The following table summarises the maximum shift of a host atom and outward shift of the neighbours of 15 point defects in crystals that contain selenium, each calculated with LDA as implemented in CP2K.

<table>
<tr><th>crystal</th><th>crystal structure</th><th>defect</th><th>max. shift of a host atom (Å)</th><th>mean outward shift of neighbours (Å)</th></tr>
<tr><td>Mo4Te2Se5S</td><td>Pm</td><td>Se-on-Te antisite (site 2 of 2), cell of 24 atoms</td><td>0.031</td><td>−0.03</td></tr>
<tr><td>ZrSnSe2S2</td><td>Pm</td><td>S-on-Se antisite (next to 2 Sn and 1 Zr), cell of 24 atoms</td><td>0.065</td><td>−0.03</td></tr>
<tr><td>Sn3SeS2</td><td>P-3m1</td><td>S-on-Se antisite, cell of 24 atoms</td><td>0.047</td><td>−0.05</td></tr>
<tr><td>SnSe</td><td>rock salt</td><td>Se-on-Sn antisite, cell of 32 atoms</td><td>0.047</td><td>0.05</td></tr>
<tr><td>TiSnSe4</td><td>P-3m1</td><td>Sn-on-Ti antisite, cell of 24 atoms</td><td>0.126</td><td>0.12</td></tr>
<tr><td>TiSn2Se6</td><td>P-3m1</td><td>Sn-on-Ti antisite, cell of 36 atoms</td><td>0.134</td><td>0.13</td></tr>
<tr><td>BiSb3Se6</td><td>–</td><td>Bi-on-Sb antisite (site 1 of 3), sheet, cell of 20 atoms</td><td>0.078</td><td>0.05</td></tr>
<tr><td>TiMoSe4</td><td>P-6m2</td><td>Ti vacancy, cell of 23 atoms</td><td>0.059</td><td>0.02</td></tr>
<tr><td>TiMoTe2Se2</td><td>P-6m2</td><td>Te vacancy, cell of 23 atoms</td><td>0.596</td><td>0.29</td></tr>
<tr><td>TiSnSe2S2</td><td>P3m1</td><td>S-on-Se antisite (next to 3 Ti), cell of 24 atoms</td><td>0.042</td><td>−0.04</td></tr>
<tr><td>Sb2Se3</td><td>R-3m</td><td>Sb-on-Se antisite (6-fold site), cell of 35 atoms</td><td>0.125</td><td>0.02</td></tr>
<tr><td>Ga3InSe3S</td><td>P3m1</td><td>S vacancy, cell of 31 atoms</td><td>0.069</td><td>−0.07</td></tr>
<tr><td>Ge2SnSe2S</td><td>P3m1</td><td>Sn-on-Ge antisite (next to 3 S and 3 Se), cell of 24 atoms</td><td>0.102</td><td>0.08</td></tr>
<tr><td>Cd5Te2SeS2</td><td>R3m</td><td>Se-on-S antisite (site 1 of 2), cell of 30 atoms</td><td>0.090</td><td>0.08</td></tr>
<tr><td>Mo4Te4Se3S</td><td>Pm</td><td>Se vacancy (site 3 of 3), cell of 23 atoms</td><td>0.069</td><td>−0.02</td></tr>
</table>

Looking down the table, one sees that the outward shift of the neighbours mostly follows the maximum shift of a host atom: crystals with a larger maximum shift of a host atom usually have a larger outward shift of the neighbours. The S vacancy in Ga3InSe3S is an exception to this trend: its maximum shift of a host atom is larger than that of the Se-on-Sn antisite in SnSe (0.069 Å against 0.047 Å), yet its outward shift of the neighbours is smaller (−0.07 Å against 0.05 Å).

Here, too, the tendency does not hold for the S-on-Se antisite in Sn3SeS2 compared with the Se-on-Te antisite in Mo4Te2Se5S. With 0.047 Å, the S-on-Se antisite in Sn3SeS2 has the larger maximum shift of a host atom of the two (against 0.031 Å for the Se-on-Te antisite in Mo4Te2Se5S), but its outward shift of the neighbours, −0.05 Å, is smaller than that of the Se-on-Te antisite in Mo4Te2Se5S, −0.03 Å. The largest outward shift of the neighbours in the table belongs to the Te vacancy in TiMoTe2Se2, with 0.29 Å, and the smallest outward shift of the neighbours to the S vacancy in Ga3InSe3S, with −0.07 Å.